A look at crystals of space group P-42m that contain tin through their maximum zone-centre phonon frequency without LO shift, minimum optical phonon frequency and lattice parameter a

Here are 6 crystals of space group P-42m that contain tin, each with its maximum zone-centre phonon frequency without LO shift, minimum optical phonon frequency and lattice parameter a as calculated by SevenNet-0. The calculations were run in SevenNet 0.13.0.

| crystal | max. phonon at Γ, no LO shift (cm⁻¹) | min. optical phonon at Γ (cm⁻¹) | a (Å) |
|---|---|---|---|
| ZrHf2SnO8 | 693.5 | −27.4 | 5.118 |
| MgZn2SnO4 | 440.4 | 85.5 | 4.853 |
| Si5Sn2C | 585.4 | 54.9 | 5.237 |
| Si5GeSn2 | 390.1 | 88.6 | 5.706 |
| Si5Sn2Pb | 393.2 | 55.5 | 6.032 |
| Si6GeSn | 400.3 | 105.5 | 5.597 |

Crystals with a higher maximum zone-centre phonon frequency without LO shift tend to have a smaller lattice parameter a. One exception is ZrHf2SnO8. Its maximum zone-centre phonon frequency without LO shift of 693.5 cm⁻¹ is higher than the 440.4 cm⁻¹ of MgZn2SnO4, but its lattice parameter a, at 5.118 Å, is larger than that of MgZn2SnO4, at 4.853 Å.

The table gives the phonon frequencies of the structure. Where a frequency appears with a minus sign, it is in fact imaginary, and the structure in this form is unstable.